**Overview of density of states near the Fermi level, surface energy and work function in films that contain hydrogen**

The density of states near the Fermi level, surface energy and work function shown here for 6 films that contain hydrogen come from r2SCAN calculations run in VASP 6.6.1.

\begin{tabular}{lrrrrr}
\hline
crystal & crystal structure & film & DOS within 0.2 eV of the Fermi level (states/eV per atom) & surface energy (J/m²) & work function (eV) \\
\hline
NiH(110) & rock salt & 9.1 Å & 0.56 & 1.78 & 4.417 \\
TiH2(110) & fluorite & 13.9 Å & 0.51 & 1.72 & 3.107 \\
ZrH(101) & P4\_2/mmc & 10.8 Å & 0.66 & 1.63 & 3.910 \\
ScH2(110) & fluorite & 5.0 Å & 0.41 & 1.38 & 2.141 \\
ThPd2H2(11-20) & P6/mmm & 6.9 Å & 0.52 & 1.22 & 3.656 \\
AcH2(111) & fluorite & 10.1 Å & 0.19 & 0.62 & 2.320 \\
\hline
\end{tabular}

Where the density of states near the Fermi level is higher, the work function tends to be larger too. Not every pair follows this. For ZrH(101), the density of states near the Fermi level is higher than for NiH(110) (0.66 states/eV per atom against 0.56 states/eV per atom), but the work function is smaller (3.910 eV against 4.417 eV). Work function ranges from 2.141 eV for ScH2(110) to 4.417 eV for NiH(110).